Comparison of crystals of space group Imm2 that contain tungsten by formation energy, maximum zone-centre phonon frequency without LO shift, bulk modulus and density

This entry collects 12 crystals of space group Imm2 that contain tungsten. For each one, the formation energy, maximum zone-centre phonon frequency without LO shift, bulk modulus and density were calculated with MACE-MPA-0, and the runs were done in MACE.

```
crystal    formation energy (eV/atom)  max. phonon at Γ, no LO shift (cm⁻¹)  bulk modulus (GPa)  density (g/cm³)
W3MoC4                          -0.11                                 659.7               458.9             14.1
WMo3C4                          -0.09                                 621.5               394.1             10.5
NbWMoSi6                        -0.44                                 395.4               236.7              7.2
TiAl2Ni2W                       -0.40                                 504.8               203.5              8.4
Al7CoW4                         -0.04                                 331.0               151.9              9.3
Ta3WN4                          -0.87                                 482.4               354.9             15.3
HfTaWC3                         -0.56                                 627.5               352.4             14.2
In2WB2                           0.51                                 587.3               107.5              9.5
VWN2                            -0.62                                 441.3               334.7             11.6
TiTaWC3                         -0.55                                 638.3               338.5             11.8
TaVWC3                          -0.33                                 631.1               333.5             12.2
VW3Si4Ge4                       -0.19                                 308.5               189.9              9.8
```

Crystals with a higher density tend to have a higher bulk modulus as well, though the trend has exceptions. In2WB2 runs against this trend. Its density is higher than that of NbWMoSi6 (9.5 g/cm³ against 7.2 g/cm³), yet its bulk modulus is lower (107.5 GPa against 236.7 GPa). Of all entries, W3MoC4 has the highest bulk modulus (458.9 GPa) and In2WB2 has the lowest bulk modulus (107.5 GPa).